Computed density and volume per atom for crystals of space group P4/nmm that contain hydrogen

We calculated the density and volume per atom of 7 crystals of space group P4/nmm that contain hydrogen using PBE as implemented in the unnamed plane-wave code, and the results are collected in the following table. The mean atomic mass requires no calculation, as it is fixed by the chemical formula.

| crystal | density (g/cm³) | volume per atom (Å³) | mean atomic mass (u) |
|---|---|---|---|
| Rb2H | 1.7 | 55.14 | 57.31 |
| HgH2 | 6.8 | 16.58 | 67.54 |
| TaH | 14.6 | 10.38 | 90.98 |
| VH | 5.5 | 7.88 | 25.98 |
| CsH2 | 3.6 | 20.59 | 44.98 |
| BaHF | 4.8 | 18.16 | 52.45 |
| TlH2 | 8.4 | 13.68 | 68.80 |

The volume per atom is largest for Rb2H (55.14 Å³) and smallest for VH (7.88 Å³). A lower density is mostly found in crystals whose volume per atom is larger. For TlH2 and VH the tendency does not hold. With 13.68 Å³, the volume per atom of TlH2 is larger than the 7.88 Å³ of VH, yet its density, 8.4 g/cm³, is higher than 5.5 g/cm³. Despite a larger volume per atom, TlH2 is denser than VH. The reason is the heavier average atom of TlH2, with a mean atomic mass of 68.80 u compared with 25.98 u for VH.